Calculated effective hole mass and formation energy across crystals that contain silicon

We run CP2K with PBEsol on 16 crystals that contain silicon and report their calculated effective hole mass and formation energy in the table.

```json
[
  {"crystal": "Hf2SiGeO8", "structure": "P2/m", "hole mass (mₑ)": 1.649, "formation energy (eV/atom)": -2.83},
  {"crystal": "ScInSi2O7", "structure": "C2", "hole mass (mₑ)": 2.184, "formation energy (eV/atom)": -2.74},
  {"crystal": "HfSiGeSnO8", "structure": "I-4m2", "hole mass (mₑ)": 2.116, "formation energy (eV/atom)": -2.35},
  {"crystal": "MgSiO3", "structure": "R3c", "hole mass (mₑ)": 1.779, "formation energy (eV/atom)": -2.70},
  {"crystal": "YTaSi2O8", "structure": "I-4m2", "hole mass (mₑ)": 2.304, "formation energy (eV/atom)": -3.03},
  {"crystal": "Ti3Pt3SiGe2", "structure": "C222_1", "hole mass (mₑ)": 0.688, "formation energy (eV/atom)": -0.94},
  {"crystal": "TiSiO4", "structure": "Pmmm", "hole mass (mₑ)": 1.985, "formation energy (eV/atom)": -2.85},
  {"crystal": "Zr2TiSiO8", "structure": "Cmm2", "hole mass (mₑ)": 2.306, "formation energy (eV/atom)": -3.13},
  {"crystal": "Ti2Pt2SiGe", "structure": "P-4m2", "hole mass (mₑ)": 0.697, "formation energy (eV/atom)": -0.95},
  {"crystal": "HfSiC2", "structure": "P6_3mc", "hole mass (mₑ)": 0.373, "formation energy (eV/atom)": -0.10},
  {"crystal": "Ti3Pt3SiGe2", "structure": "C222", "hole mass (mₑ)": 0.684, "formation energy (eV/atom)": -0.93},
  {"crystal": "ZrSi2GeSn2N8", "structure": "Pm", "hole mass (mₑ)": 1.239, "formation energy (eV/atom)": -0.48},
  {"crystal": "HfSi2SnO8", "structure": "Pmmm", "hole mass (mₑ)": 1.524, "formation energy (eV/atom)": -2.52},
  {"crystal": "Ba4Si3GeO12", "structure": "P1", "hole mass (mₑ)": 3.122, "formation energy (eV/atom)": -2.83},
  {"crystal": "ZrSi5N8", "structure": "R-3m", "hole mass (mₑ)": 0.620, "formation energy (eV/atom)": -1.03},
  {"crystal": "HfSiO4", "structure": "Cmmm", "hole mass (mₑ)": 1.586, "formation energy (eV/atom)": -3.06}
]
```

The effective hole mass ranges from 0.373 mₑ for HfSiC2 to 3.122 mₑ for Ba4Si3GeO12. Where the effective hole mass is larger, the formation energy is usually lower. ScInSi2O7 and HfSiO4 run against this tendency: ScInSi2O7 has the larger effective hole mass of the two (2.184 mₑ against 1.586 mₑ), yet its formation energy, -2.74 eV/atom, is higher than that of HfSiO4, -3.06 eV/atom. For the 10 crystals that contain oxygen, the mean effective hole mass is 2.055 mₑ, while the remaining crystals average 0.717 mₑ.